**Surface energy and mean nearest-neighbour distance calculated for films with (11-20) faces that contain carbon**

Here the surface energy and mean nearest-neighbour distance of 12 films with (11-20) faces that contain carbon are shown. Each value was calculated in MACE, with MACE-MPA-0 as the method.

| crystal | crystal structure | film | surface energy (J/m²) | mean nearest-neighbour distance (Å) |
|---|---|---|---|---|
| HfTiC2(11-20) | R-3m | 8.0 Å | 3.3 | 2.127 |
| TiCrC2(11-20) | R-3m | 4.4 Å | 2.9 | 1.976 |
| HfNbC2(11-20) | R-3m | 9.7 Å | 2.8 | 2.178 |
| TaC(11-20) | WC type | 7.6 Å | 2.3 | 2.173 |
| Nb2AlC(11-20) | P6_3/mmc | 6.2 Å | 2.3 | 2.269 |
| HfMoCN(11-20) | P3m1 | 6.0 Å | 2.0 | 2.057 |
| SnGeSiC(11-20) | R3m | 5.6 Å | 1.0 | 2.042 |
| LaLuCO(11-20) | R3m | 3.6 Å | 0.9 | 2.198 |
| SnC(11-20) | P3m1 | 5.4 Å | 0.7 | 1.897 |
| Tl2CO(11-20) | P3m1 | 5.8 Å | 0.6 | 2.231 |
| AlInCO(11-20) | P3m1 | 6.9 Å | 0.4 | 1.930 |
| ZrCdSeC(11-20) | P3m1 | 8.0 Å | -0.3 | 2.317 |

In this table, surface energy and mean nearest-neighbour distance are not related in any clear way. For ZrCdSeC(11-20), the mean nearest-neighbour distance is largest in the table, at 2.317 Å. For SnC(11-20), it is smallest, at 1.897 Å.